**Crystals of space group R-3m that contain oxygen: effective electron mass and band gap**

This entry collects the effective electron mass and band gap of 12 crystals of space group R-3m that contain oxygen. All values come from PBEsol calculations run in VASP.

\begin{tabular}{lrr}
\hline
crystal & electron mass (mₑ) & band gap (eV) \\
\hline
Ba2HgB2O6 & 0.38 & 1.595 \\
Ba2Al2HgO6 & 0.25 & 0.937 \\
Mg3Hg2O5 & 0.17 & 0.338 \\
ScInCu2O4 & 0.49 & 0.745 \\
Sr2Ga2HgO6 & 0.21 & 0.596 \\
ScAl3Cd2O8 & 0.31 & 2.438 \\
Mg2Sc3AlO8 & 1.00 & 4.186 \\
LuAgO2 & 0.50 & 2.158 \\
ScIn3Cd2O8 & 0.21 & 1.397 \\
Mg4ZnO5 & 0.36 & 3.372 \\
Cs2MgS2O6 & 1.12 & 4.798 \\
Na3AgO2 & 0.76 & 1.307 \\
\hline
\end{tabular}

Sorting the table by band gap shows the effective electron mass changing in the same direction in most cases, if not in all. Not every pair follows it, however. For ScAl3Cd2O8 the band gap is 2.438 eV and for Na3AgO2 it is 1.307 eV, so ScAl3Cd2O8 has the larger band gap, but its effective electron mass of 0.31 mₑ is smaller than the 0.76 mₑ found for Na3AgO2. Of the crystals in the table, Cs2MgS2O6 has the largest effective electron mass, at 1.12 mₑ, and Mg3Hg2O5 has the smallest, at 0.17 mₑ. The 4 crystals that contain mercury have a mean effective electron mass of 0.25 mₑ, while the remaining ones average 0.59 mₑ.